**Minimum direct gap and ionisation energy of films with (11-20) faces**

Each row of the table is one of 18 films with (11-20) faces, and the columns give the minimum direct gap and ionisation energy. These values were obtained by calculation with LDA in VASP 6.6.1. The structures used here were relaxed beforehand with PBE, another method.

| crystal | crystal structure | film | minimum direct gap (eV) | ionisation energy (eV) |
|---|---|---|---|---|
| ScAlO3(11-20) | R3c | 10.2 Å | 3.805 | 7.0 |
| LiTaO3(11-20) | R3c | 10.4 Å | 3.330 | 7.0 |
| Pb2SeS(11-20) | R-3m | 4.3 Å | 1.758 | 5.1 |
| LiGaSe2(11-20) | R3m | 6.1 Å | 1.312 | 6.0 |
| HgCdSe2(11-20) | P3m1 | 6.6 Å | 1.245 | 5.9 |
| CaMg2Bi2(11-20) | P-3m1 | 4.8 Å | 1.211 | 4.8 |
| B2PN(11-20) | R3m | 5.8 Å | 1.103 | 5.6 |
| ZnSiN2(11-20) | P3m1 | 9.2 Å | 1.035 | 5.5 |
| LiGaAsI(11-20) | R3m | 12.4 Å | 0.987 | 5.2 |
| AlIn2As3(11-20) | P3m1 | 8.5 Å | 0.980 | 5.3 |
| InAs(11-20) | wurtzite | 8.7 Å | 0.919 | 5.3 |
| GaIn2SbAs2(11-20) | P3m1 | 6.6 Å | 0.629 | 5.0 |
| Al2InP3(11-20) | P3m1 | 6.0 Å | 0.610 | 5.7 |
| GeSn3(11-20) | P3m1 | 9.1 Å, H-capped | 0.556 | 4.8 |
| SrMg2N2(11-20) | P-3m1 | 3.6 Å | 0.507 | 3.4 |
| LiBC(11-20) | P6_3/mmc | 4.1 Å | 0.485 | 4.0 |
| SiPb(11-20) | wurtzite | 4.4 Å | 0.418 | 4.9 |
| Bi(11-20) | R-3m | 6.9 Å | 0.397 | 4.7 |

The 3 crystals that contain aluminium have a mean ionisation energy of 6.0 eV. For the others the mean is 5.1 eV. There is a tendency here, though not a strict law. A larger minimum direct gap generally goes with a higher ionisation energy. Not every pair follows this rule. CaMg2Bi2(11-20) has a larger minimum direct gap than Al2InP3(11-20) (1.211 eV against 0.610 eV), yet its ionisation energy is lower: 4.8 eV against 5.7 eV.